**Substitution energy and maximum gap near the Fermi level of point defects in crystals that contain oxygen**

This table covers 7 point defects in crystals that contain oxygen. The columns give substitution energy and maximum gap near the Fermi level, calculated with PBE using CP2K.

```
crystal    crystal structure                      defect  substitution energy (eV)  max. gap near the Fermi level (eV)
MgZn2O3                 Imm2  Ga-doped, cell of 30 atoms                    −0.155                                 1.3
Mg3ZnO4                 C2/m  Ga-doped, cell of 32 atoms                     1.345                                 2.6
Li2TaNbO6               Amm2  Bi-doped, cell of 40 atoms                     9.108                                 1.7
La2Ti2O7              Cmc2_1   Y-doped, cell of 44 atoms                    −0.348                                 3.0
TiO2                    Pnma  Pd-doped, cell of 24 atoms                    10.277                                 1.0
La2O3                  P-3m1   Y-doped, cell of 30 atoms                    −0.242                                 3.9
LuTaO4                  P2/c  Ir-doped, cell of 24 atoms                     9.021                                 2.0
```

On the whole, the substitution energy drops as the maximum gap near the Fermi level rises. The tendency does not hold for Ir-doped LuTaO4 and Ga-doped MgZn2O3. Ir-doped LuTaO4 has a larger maximum gap near the Fermi level (2.0 eV vs. 1.3 eV). Its substitution energy is nonetheless higher (9.021 eV vs. −0.155 eV). Of all entries, Y-doped La2O3 has the largest maximum gap near the Fermi level (3.9 eV). Pd-doped TiO2 has the smallest (1.0 eV).

Defects here are neutral. Atoms added or removed are exchanged with the pure elements.